In this example, 11 crystals that contain vanadium are compared. Their Poisson's ratio, Debye temperature, Young's modulus and longitudinal speed of sound were calculated with MACE-MPA-0, using MACE.

| crystal | Poisson's ratio | elastic Debye temperature (K) | Young's modulus (GPa) | longitudinal speed of sound (km/s) |
|---|---|---|---|---|
| V7Ni (I4/mmm) | 0.380 | 397.39 | 141.33 | 6.3 |
| V12Ga3Si (Fm-3) | 0.359 | 337.48 | 102.30 | 5.1 |
| ZrHf2VN4 (Pmm2) | 0.292 | 506.84 | 308.99 | 6.3 |
| TaVCo6 (Cmme) | 0.309 | 436.00 | 239.99 | 5.7 |
| V12GaSi3 (Fm-3) | 0.300 | 474.94 | 179.68 | 6.3 |
| ZrTaVSi6 (P2) | 0.232 | 598.98 | 302.06 | 7.5 |
| V6NiSi (P-4m2) | 0.291 | 503.67 | 207.82 | 6.5 |
| VBeAg2Se4 (I-4) | 0.358 | 199.96 | 41.38 | 3.6 |
| Hf2TiVN4 (P2/m) | 0.279 | 523.41 | 309.07 | 6.2 |
| Li3V2SbO6 (C2/m) | 0.333 | 434.39 | 96.53 | 5.7 |
| HfVN2 (P3m1) | 0.294 | 511.10 | 301.06 | 6.2 |

It can be seen that Young's modulus and Debye temperature mostly rise together: the crystals with a higher Young's modulus usually have a higher Debye temperature. The trend does not hold everywhere. Compared with Li3V2SbO6, V7Ni has a higher Young's modulus (141.33 GPa against 96.53 GPa), but its Debye temperature is lower (397.39 K against 434.39 K).